**Calculated c-axis Drude plasma energy, electron–phonon coupling constant and Fermi velocity of crystals that contain platinum**

Listed below are the c-axis Drude plasma energy, electron–phonon coupling constant and Fermi velocity of 11 crystals that contain platinum. All values were calculated with r2SCAN in the unnamed code.

```json
[
  {"crystal": "Pt2Sn", "structure": "I4/mmm", "c-axis Drude plasma energy (eV)": 8.6, "electron–phonon coupling λ": 0.24, "mean Fermi velocity (×10⁵ m/s)": 10.907},
  {"crystal": "Au3Pt", "structure": "I4/mmm", "c-axis Drude plasma energy (eV)": 7.4, "electron–phonon coupling λ": 0.12, "mean Fermi velocity (×10⁵ m/s)": 9.621},
  {"crystal": "ZnPt", "structure": "WC type", "c-axis Drude plasma energy (eV)": 9.1, "electron–phonon coupling λ": 0.33, "mean Fermi velocity (×10⁵ m/s)": 8.048},
  {"crystal": "CuPt", "structure": "P4/mmm", "c-axis Drude plasma energy (eV)": 6.4, "electron–phonon coupling λ": 0.28, "mean Fermi velocity (×10⁵ m/s)": 4.020},
  {"crystal": "NbPtRh2", "structure": "P4/mmm", "c-axis Drude plasma energy (eV)": 4.7, "electron–phonon coupling λ": 0.37, "mean Fermi velocity (×10⁵ m/s)": 3.832},
  {"crystal": "TaAlCoPt", "structure": "P4mm", "c-axis Drude plasma energy (eV)": 4.2, "electron–phonon coupling λ": 0.22, "mean Fermi velocity (×10⁵ m/s)": 3.774},
  {"crystal": "Pt3Ru", "structure": "P4/mmm", "c-axis Drude plasma energy (eV)": 6.0, "electron–phonon coupling λ": 0.40, "mean Fermi velocity (×10⁵ m/s)": 3.769},
  {"crystal": "Pt2Rh", "structure": "I4/mmm", "c-axis Drude plasma energy (eV)": 7.9, "electron–phonon coupling λ": 0.66, "mean Fermi velocity (×10⁵ m/s)": 3.713},
  {"crystal": "AgPt2", "structure": "I4/mmm", "c-axis Drude plasma energy (eV)": 4.3, "electron–phonon coupling λ": 0.46, "mean Fermi velocity (×10⁵ m/s)": 3.518},
  {"crystal": "PtIr", "structure": "WC type", "c-axis Drude plasma energy (eV)": 7.2, "electron–phonon coupling λ": 0.85, "mean Fermi velocity (×10⁵ m/s)": 3.422},
  {"crystal": "Pd3Pt", "structure": "I4/mmm", "c-axis Drude plasma energy (eV)": 6.5, "electron–phonon coupling λ": 0.47, "mean Fermi velocity (×10⁵ m/s)": 2.655}
]
```

- The electron–phonon coupling constant is largest for PtIr (0.85) and smallest for Au3Pt (0.12).
- As a tendency, a smaller electron–phonon coupling constant is found together with a higher Fermi velocity.
- One exception is ZnPt, whose Fermi velocity (8.048 ×10⁵ m/s) is higher than that of TaAlCoPt (3.774 ×10⁵ m/s) while its electron–phonon coupling constant (0.33) is larger than that of TaAlCoPt (0.22).